The entries in the table are the defect formation energy and outward shift of the neighbours of 10 point defects in crystals that contain phosphorus, computed with MACE-MPA-0 in MACE 0.3.16.

```
crystal	crystal structure	defect	defect formation energy (eV)	mean outward shift of neighbours (Å)
Ga5As3P2	Imm2	As-on-P antisite, cell of 30 atoms	0.14	0.072
Ga3Sb2P	P3m1	P-on-Ga antisite (site 1 of 6), cell of 36 atoms	1.22	-0.038
Sr2Au2AsP	P-6m2	Au-on-As antisite, cell of 24 atoms	1.43	0.151
AlInAsP	R3m	As-on-In antisite, cell of 28 atoms	1.58	-0.048
TaWMo3P5	P3m1	Mo vacancy (site 1 of 3), cell of 29 atoms	1.81	-0.066
TaP2	I4/mmm	Ta-on-P antisite, cell of 27 atoms	2.14	0.025
Al6GaBP8	F-43m	B-on-P antisite (next to 3 Al and 1 Ga), cell of 32 atoms	2.49	-0.216
AlGa2In2P5	Cm	P vacancy (next to 1 Al, 2 Ga and 1 In), cell of 29 atoms	2.61	-0.291
Ga3In2As4P	R3m	As vacancy (site 4 of 4), cell of 29 atoms	2.70	-0.284
ZrP2	Pnma	Zr-on-P antisite (6-fold site), cell of 24 atoms	4.17	-0.084
```

The highest defect formation energy in the table belongs to the Zr-on-P antisite in ZrP2 (4.17 eV), the lowest to the As-on-P antisite in Ga5As3P2 (0.14 eV). The defect formation energy and the outward shift of the neighbours run roughly against each other: a higher defect formation energy usually comes with a smaller outward shift of the neighbours.

The Ta-on-P antisite in TaP2 and the As-on-In antisite in AlInAsP show that the rule can fail. The defect formation energy is higher for the Ta-on-P antisite in TaP2 (2.14 eV) than for the As-on-In antisite in AlInAsP (1.58 eV), whereas the outward shift of the neighbours is larger for the Ta-on-P antisite in TaP2 (0.025 Å) than for the As-on-In antisite in AlInAsP (-0.048 Å). The 4 crystals that contain arsenic have a mean defect formation energy of 1.46 eV, compared with 2.41 eV for the rest.

All defects are taken to be neutral. Their energies are given for atoms exchanged with the pure elements.